Calculated effective electron mass, transverse speed of sound and minimum optical phonon frequency of crystals that contain oxygen

The table gives calculated values for 7 crystals that contain oxygen. It shows the effective electron mass, transverse speed of sound and minimum optical phonon frequency. We used revPBE in SIESTA for all of them.

| crystal | structure | electron mass (mₑ) | transverse speed of sound (km/s) | min. optical phonon at Γ (cm⁻¹) |
|---|---|---|---|---|
| CaAg2O2 | C2/c | 0.832 | 1.54 | 42.5 |
| SnCO4 | I-4 | 0.683 | 2.20 | 157.8 |
| SnSiO4 | F-43m | 0.454 | 2.48 | -154.2 |
| ScGaO3 | R32 | 0.414 | 3.96 | 157.0 |
| LiBiO3 | R-3 | 0.350 | 1.79 | 82.3 |
| HfGeO4 | Cmmm | 0.295 | 3.69 | 123.5 |
| SnSiO3 | cubic perovskite | 0.286 | 4.39 | 83.7 |

SnSiO3 has the highest transverse speed of sound in the table, at 4.39 km/s. CaAg2O2 has the lowest transverse speed of sound, at 1.54 km/s. In most cases, a larger effective electron mass goes with a lower transverse speed of sound. There may be exceptions. The trend does not hold for SnSiO4 and LiBiO3. SnSiO4 has an effective electron mass of 0.454 mₑ and LiBiO3 one of 0.350 mₑ. Still, the transverse speed of sound of SnSiO4 is higher: 2.48 km/s against 1.79 km/s.

Any negative frequency in the table is really an imaginary one. It means that this form of the structure is not stable.